The following table holds density of states near the Fermi level and distance to the site's neighbours of 11 point defects in crystals that contain hafnium, as computed with r2SCAN+SOC in the unnamed plane-wave code.

| crystal | crystal structure | defect | DOS within 0.4 eV of the Fermi level (states/eV per atom) | mean distance to neighbours (Å) |
|---|---|---|---|---|
| Hf2Ti5N7 | C2/m | Sn-doped, cell of 28 atoms | 0.375 | 2.19 |
| HfN | rock salt | Mg-doped, cell of 54 atoms | 0.256 | 2.23 |
| HfWN2 | P-6m2 | 25% Zr | 0.140 | 2.36 |
| HfC | rock salt | F-doped, cell of 32 atoms | 0.181 | 2.45 |
| HfB2 | P6/mmm | Ti-doped, cell of 24 atoms | 0.105 | 2.47 |
| HfSi | Pnma | 25% Nb | 0.339 | 2.70 |
| HfTiSiC | Pm | In-doped, cell of 32 atoms | 0.412 | 2.71 |
| Hf4Co7Ge6 | Im-3m | Ti-doped, cell of 34 atoms | 0.519 | 2.73 |
| HfTaNb2S8 | – | Te-doped, sheet, cell of 36 atoms | 0.367 | 2.80 |
| HfNi2Si2 | I4/mmm | Ta-doped, cell of 45 atoms | 0.508 | 2.94 |
| ZrHf3 | Pmm2 | 25% Nb | 0.909 | 3.13 |

ZrHf3 with 25% Nb has the highest density of states near the Fermi level in the table, at 0.909 states/eV per atom, and Ti-doped HfB2 the lowest, at 0.105 states/eV per atom. The density of states near the Fermi level and the distance to the site's neighbours tend to rise together here: a higher density of states near the Fermi level usually comes with a larger distance to the site's neighbours. Not every pair follows the pattern. For Sn-doped Hf2Ti5N7 and Ti-doped HfB2, the densities of states near the Fermi level are 0.375 states/eV per atom and 0.105 states/eV per atom, so Sn-doped Hf2Ti5N7 has the higher density of states near the Fermi level, yet the distances to the site's neighbours are 2.19 Å and 2.47 Å, and the distance to the site's neighbours of Sn-doped Hf2Ti5N7 is the smaller one.